## Poisson's ratio and minimum optical phonon frequency calculated for crystals of space group P4/mmm

The Poisson's ratio and minimum optical phonon frequency shown here were obtained from PET-OMat-S calculations in UPET 0.3.1 for 18 crystals of space group P4/mmm.

| crystal | Poisson's ratio | min. optical phonon at Γ (cm⁻¹) |
|---|---|---|
| ScAl2GaN4 | 0.2057 | 128 |
| Mn2Fe5Co3 | 0.3059 | 88 |
| Ga3Co2Ir | 0.3308 | 80 |
| In2Ni | 0.3193 | 67 |
| Mn6Co2CN | 0.2783 | 86 |
| K2TiWO6 | 0.2181 | −345 |
| NiPd | 0.3332 | 181 |
| NbInNi2 | 0.3514 | 94 |
| Ti2GaMo | 0.3128 | 162 |
| Ba2TaSbO6 | 0.2806 | −110 |
| TaMo2 | 0.3385 | 77 |
| Ti2CrAl12Mo | 0.2037 | 87 |
| K3BaSe2Cl | 0.3351 | −43 |
| Al6CoPtRu4 | 0.2832 | 61 |
| MnAl2W | 0.2759 | 137 |
| Ti2TaAl12Mo | 0.2122 | 73 |
| Ga2Co | 0.2964 | 106 |
| Fe4Co5Ni | 0.3305 | 91 |

No clear relation between Poisson's ratio and minimum optical phonon frequency could be seen in this table. NiPd and K3BaSe2Cl had almost the same Poisson's ratio (0.3332 and 0.3351), but their minimum optical phonon frequency differed clearly, at 181 cm⁻¹ and −43 cm⁻¹. The phonon table used negative numbers for imaginary frequencies. Any structure with such a frequency was therefore not stable in this form. The calculations did not establish whether all of the crystals can be synthesised, and some of them are known only on paper.